### Table of formation energy and density of states near the Fermi level for crystals that contain silver

Using Quantum ESPRESSO and PBEsol, we calculated the formation energy and density of states near the Fermi level for 10 crystals that contain silver, and the table shows the results. Mean atomic masses need no calculations of this kind, since the formula fixes them.

\begin{tabular}{lrrrr}
\hline
crystal & structure & mean atomic mass (u) & formation energy (eV/atom) & DOS within 0.2 eV of the Fermi level (states/eV per atom) \\
\hline
Al4Ag & R-3m & 43.16 & -0.04 & 0.3 \\
CuAgSn & I4/mmm & 96.71 & 0.02 & 0.3 \\
GaCoAgSb & Pmn2\_1 & 89.57 & 0.03 & 0.4 \\
Ag3Pd3Sn2 & Pm & 110.04 & -0.08 & 0.5 \\
InAg2AuPd & R3m & 126.79 & -0.08 & 0.3 \\
AlAg & CsCl type & 67.43 & 0.00 & 0.5 \\
Cu3Ag & Cu3Au type & 74.63 & 0.08 & 0.3 \\
CuAg3Sn2 & Immm & 104.10 & 0.03 & 0.3 \\
LiAg2F6 & P321 & 37.41 & -1.46 & 0.4 \\
NiAgPI & R3m & 81.11 & 0.06 & 0.5 \\
\hline
\end{tabular}

Cu3Ag has the highest formation energy in the table, at 0.08 eV/atom, and LiAg2F6 the lowest, at -1.46 eV/atom. In this set, the density of states near the Fermi level does not follow the formation energy in any obvious way.